**Change in volume per atom, distance to the site's neighbours and substitution energy across point defects in crystals that contain selenium**

The table below lists the change in volume per atom, distance to the site's neighbours and substitution energy of 10 point defects in crystals that contain selenium, all calculated with PET-MAD-S 1.6+D3(BJ) in UPET.

<table>
<tr><th>crystal</th><th>crystal structure</th><th>defect</th><th>change in volume (%)</th><th>mean distance to neighbours (Å)</th><th>substitution energy (eV)</th></tr>
<tr><td>Zr2HfSe6</td><td>C2/m</td><td>Ta-doped, cell of 36 atoms</td><td>-0.978</td><td>2.594</td><td>1.96</td></tr>
<tr><td>MoSeS</td><td>R3m</td><td>As-doped, −3% biaxial strain in the (0001) plane, cell of 36 atoms</td><td>0.540</td><td>2.529</td><td>1.44</td></tr>
<tr><td>Ga2TeSe</td><td>R3m</td><td>As-doped, −1% biaxial strain in the (0001) plane, cell of 28 atoms</td><td>-1.213</td><td>2.401</td><td>0.48</td></tr>
<tr><td>In4TeSe2S</td><td>P3m1</td><td>Zn-doped, cell of 32 atoms</td><td>-1.408</td><td>2.525</td><td>0.47</td></tr>
<tr><td>Cu3PSe4</td><td>Pmn2_1</td><td>Ag-doped, cell of 32 atoms</td><td>1.692</td><td>2.606</td><td>0.20</td></tr>
<tr><td>GaInSe2</td><td>Pm</td><td>Mg-doped, cell of 32 atoms</td><td>0.952</td><td>2.604</td><td>-0.50</td></tr>
<tr><td>Sb2Te2Se</td><td>P-1</td><td>Cl-doped, cell of 30 atoms</td><td>0.962</td><td>3.135</td><td>-0.52</td></tr>
<tr><td>MgCd4Te2Se3</td><td>Cm</td><td>Li-doped, cell of 30 atoms</td><td>-1.402</td><td>2.577</td><td>-0.65</td></tr>
<tr><td>Sb2Se3</td><td>Pnma</td><td>Cl-doped, cell of 40 atoms</td><td>0.021</td><td>2.905</td><td>-0.68</td></tr>
<tr><td>Bi2Sb2Te5Se</td><td>P-1</td><td>Mg-doped, cell of 30 atoms</td><td>-1.877</td><td>2.954</td><td>-1.45</td></tr>
</table>

The highest substitution energy belongs to Ta-doped Zr2HfSe6 (1.96 eV), the lowest to Mg-doped Bi2Sb2Te5Se (-1.45 eV). As a rule, though with exceptions, the substitution energy is lower where the distance to the site's neighbours is larger. Compare Ta-doped Zr2HfSe6 and Zn-doped In4TeSe2S: Ta-doped Zr2HfSe6 has a distance to the site's neighbours of 2.594 Å and Zn-doped In4TeSe2S one of 2.525 Å, so Ta-doped Zr2HfSe6 has the larger distance to the site's neighbours. Its substitution energy is higher, though: 1.96 eV for Ta-doped Zr2HfSe6, 0.47 eV for Zn-doped In4TeSe2S. Ag-doped Cu3PSe4 and Li-doped MgCd4Te2Se3 are another exception: Ag-doped Cu3PSe4 has the larger distance to the site's neighbours (2.606 Å against 2.577 Å), yet its substitution energy is higher (0.20 eV against -0.65 eV). Ta-doped Zr2HfSe6 and Mg-doped GaInSe2 have nearly the same distance to the site's neighbours (2.594 Å and 2.604 Å) but clearly different values of substitution energy: 1.96 eV and -0.50 eV. Mean substitution energy: -0.88 eV for the 3 crystals that contain antimony, 0.49 eV for all others.

Defect energies are given for neutral defects, with atoms exchanged with the pure elements.